The table lists the density of states near the Fermi level and outward shift of the neighbours of 12 point defects in crystals that contain silicon, which we calculate with LDA in Quantum ESPRESSO 7.5.

\begin{tabular}{lrrrr}
\hline
crystal & crystal structure & defect & DOS within 0.4 eV of the Fermi level (states/eV per atom) & mean outward shift of neighbours (Å) \\
\hline
Si4Ge2SnC3 & R3m & Ge-on-Si antisite (site 2 of 4), cell of 30 atoms & 0.13 & 0.041 \\
Si2GeC & R3m & Si vacancy (4-fold site), cell of 27 atoms & 0.16 & 0.152 \\
Co3NiSi8 & Pm-3m & Si-on-Co antisite, cell of 24 atoms & 0.24 & 0.130 \\
MoSiGe & I4mm & Ge-on-Mo antisite, cell of 27 atoms & 0.27 & 0.063 \\
WMoSi3Ge & P4mm & Si-on-W antisite, cell of 24 atoms & 0.28 & 0.024 \\
NiSi2 & fluorite & Si-on-Ni antisite, cell of 24 atoms & 0.28 & 0.077 \\
La3Si3Sb & P-6m2 & Si-on-Sb antisite, cell of 28 atoms & 0.53 & -0.275 \\
Hf2Si & I4/mcm & Si vacancy, cell of 23 atoms & 0.54 & -0.006 \\
Ti3NbSi4 & Pmmm & Si vacancy (site 2 of 2), cell of 31 atoms & 0.64 & -0.029 \\
Ti3V2Si3 & P6\_3/mcm & Ti-on-V antisite, cell of 32 atoms & 0.66 & 0.033 \\
LaTi3Si4 & Pm & Si vacancy (site 2 of 4), cell of 31 atoms & 0.67 & -0.056 \\
MnFeCoSi & F-43m & Mn-on-Co antisite, cell of 32 atoms & 1.01 & 0.004 \\
\hline
\end{tabular}

The Si-on-Sb antisite in La3Si3Sb gives the smallest outward shift of the neighbours we find in this table, −0.275 Å, while the Si vacancy in Si2GeC gives the largest outward shift of the neighbours, 0.152 Å. As a tendency, the table pairs a higher density of states near the Fermi level with a smaller outward shift of the neighbours. The Mn-on-Co antisite in MnFeCoSi and the Si-on-Sb antisite in La3Si3Sb go against this tendency: the Mn-on-Co antisite in MnFeCoSi has the higher density of states near the Fermi level (1.01 states/eV per atom against 0.53 states/eV per atom), yet its outward shift of the neighbours is larger, 0.004 Å against −0.275 Å. The tendency fails for the Si-on-Co antisite in Co3NiSi8 and the Ge-on-Si antisite in Si4Ge2SnC3 too. Here the Si-on-Co antisite in Co3NiSi8 reaches the higher density of states near the Fermi level (0.24 states/eV per atom against 0.13 states/eV per atom), and yet the outward shift of the neighbours of the Si-on-Co antisite in Co3NiSi8 is larger than that of the Ge-on-Si antisite in Si4Ge2SnC3, at 0.130 Å compared with 0.041 Å.